**Band gap, Grüneisen parameter and heat capacity at 300 K for crystals that contain selenium**

The following values are calculated, not measured: band gap, Grüneisen parameter and heat capacity at 300 K for 16 crystals that contain selenium, obtained with PBEsol in VASP.

| crystal | structure | band gap (eV) | Grüneisen parameter at 300 K | isobaric heat capacity at 300 K (J/(K·mol of atoms)) |
|---|---|---|---|---|
| MgPbSe2 | R-3m | 0.636 | 1.866 | 24.85 |
| La3YSe4 | Pm-3m | 0.000 | 1.795 | 24.95 |
| La4Se3S | Pm-3m | 0.000 | 1.697 | 24.73 |
| CoSe2 | Pa-3 | 0.000 | 1.570 | 24.11 |
| HfSe | WC type | 0.000 | 1.542 | 23.87 |
| Ca4TeSe3 | Pm-3m | 1.709 | 1.538 | 24.42 |
| KCu2Se2 | I4/mmm | 0.000 | 1.423 | 25.23 |
| K4SeS | P4/mmm | 2.194 | 1.331 | 25.07 |
| Li2Se | antifluorite | 2.808 | 1.207 | 22.25 |
| Ga2HgSe4 | I-4 | 0.916 | 0.675 | 23.90 |
| ZnGaInSe4 | I-4 | 1.113 | 0.615 | 23.85 |
| Cd4Te3Se | P-4m2 | 0.516 | 0.547 | 24.35 |
| Cd4Se3S | P-43m | 0.595 | 0.442 | 23.88 |
| LuBSe3 | R-3c | 1.553 | 0.397 | 21.93 |
| GeSnSe4 | I-4 | 1.143 | 0.373 | 23.81 |
| Hg4SeS3 | P-43m | 0.000 | 0.310 | 23.72 |

On the whole, the heat capacity at 300 K follows the Grüneisen parameter: where the Grüneisen parameter is larger, the heat capacity at 300 K is usually higher too. Compare La4Se3S with KCu2Se2. The Grüneisen parameter is 1.697 for La4Se3S and 1.423 for KCu2Se2, so it is larger for La4Se3S, yet the heat capacity at 300 K of La4Se3S, 24.73 J/(K·mol of atoms), is lower than the 25.23 J/(K·mol of atoms) of KCu2Se2. The Grüneisen parameter ranges from 0.310 for Hg4SeS3 to 1.866 for MgPbSe2.